### Calculated electron affinity and band gap of single layers that contain chlorine

Below are 11 single layers that contain chlorine. Their electron affinity and band gap were calculated with PBE. The program was VASP 6.6.1.

| crystal | electron affinity (eV) | band gap (eV) |
|---|---|---|
| PbBrCl | 4.24 | 2.898 |
| MgZnCd2Cl8 | 3.87 | 4.094 |
| Cd2Br3Cl | 4.08 | 3.256 |
| CdSnCl4 | 3.80 | 3.047 |
| Mg2ZnCl6 | 3.21 | 4.747 |
| H3ClO | 2.06 | 5.914 |
| LiAlCl4 | 3.02 | 4.602 |
| ScFeCl6 | 6.67 | 0.800 |
| Hg2Br3Cl | 4.34 | 2.963 |
| MnZnCl4 | 4.48 | 1.890 |
| Pb3Br4Cl2 | 4.25 | 2.841 |

- As a rule, a larger band gap goes with a smaller electron affinity in this table.
- An exception is MgZnCd2Cl8. Its band gap of 4.094 eV is larger than the 3.047 eV of CdSnCl4. Its electron affinity of 3.87 eV is larger than the 3.80 eV of CdSnCl4.
- The electron affinity ranges from 2.06 eV for H3ClO to 6.67 eV for ScFeCl6.